**The maximum gap near the Fermi level, substitution energy and change in volume per atom of point defects in crystals that contain sulfur**

The table lists the maximum gap near the Fermi level, substitution energy and change in volume per atom of 21 point defects in crystals that contain sulfur, all calculated with PBE+D3(BJ) in VASP 6.6.1.

| crystal | crystal structure | defect | max. gap near the Fermi level (eV) | substitution energy (eV) | change in volume (%) |
|---|---|---|---|---|---|
| BiSBr | Pnma | I-doped, cell of 24 atoms | 1.76 | 1.03 | 4.167 |
| MoTeS | P6_3mc | Sb-doped, cell of 24 atoms | 0.21 | 3.83 | 3.556 |
| PtSnSe2S2 | Pm | I-doped, cell of 24 atoms | 0.24 | 0.15 | 2.857 |
| ZrSnSe2S2 | P3m1 | Br-doped, cell of 24 atoms | 0.41 | -0.19 | 2.178 |
| Sn2SeS3 | P2/m | Cl-doped, cell of 24 atoms | 0.99 | -0.60 | 0.627 |
| WMoS4 | P-6m2 | Nb-doped, cell of 24 atoms | 0.47 | -0.67 | 0.287 |
| SiS2 | Ibam | As-doped, cell of 36 atoms | 1.41 | 2.28 | 0.185 |
| W4Se3S5 | P3m1 | Cl-doped, cell of 36 atoms | 0.35 | 1.67 | 0.111 |
| WS2 | P6_3/mmc | Cl-doped, +2% biaxial strain in the (0001) plane, cell of 24 atoms | 0.54 | 1.66 | 0.070 |
| WSeS | P3m1 | Ta-doped, cell of 36 atoms | 0.49 | -0.96 | 0.039 |
| SnS2 | CdI2 type | Sb-doped, −2.4% biaxial strain in the (0001) plane, cell of 27 atoms | 0.45 | 1.09 | -0.039 |
| GaInS2 | R3m | Si-doped, cell of 28 atoms | 0.81 | 1.76 | -0.078 |
| Mo2SeS3 | P3m1 | As-doped, cell of 24 atoms | 0.52 | 1.85 | -0.401 |
| Sn3Se4S2 | P3m1 | Hf-doped, cell of 36 atoms | 0.33 | -2.41 | -0.406 |
| MoSeS | P-6m2 | Cl-doped, cell of 36 atoms | 0.26 | 0.76 | -0.537 |
| W3MoSe3S5 | Cm | As-doped, cell of 24 atoms | 0.67 | 1.45 | -0.923 |
| WMoSe2S2 | P3m1 | Re-doped, cell of 24 atoms | 0.44 | 1.78 | -1.004 |
| SbSI | Pnma | Br-doped, cell of 24 atoms | 1.55 | -0.21 | -1.029 |
| Sb4Se3SI4 | Pm | P-doped, cell of 24 atoms | 1.17 | 1.67 | -1.151 |
| Sn4SeS7 | P3m1 | As-doped, cell of 36 atoms | 0.44 | 1.98 | -1.243 |
| GaInSeS | R3m | Zn-doped, cell of 28 atoms | 0.58 | 0.52 | -2.210 |

We find no clear connection between the substitution energy and the change in volume per atom among these crystals. Of the crystals in the table, 6 contain tin. Their mean substitution energy is 0.00 eV, against 1.23 eV for the remainder.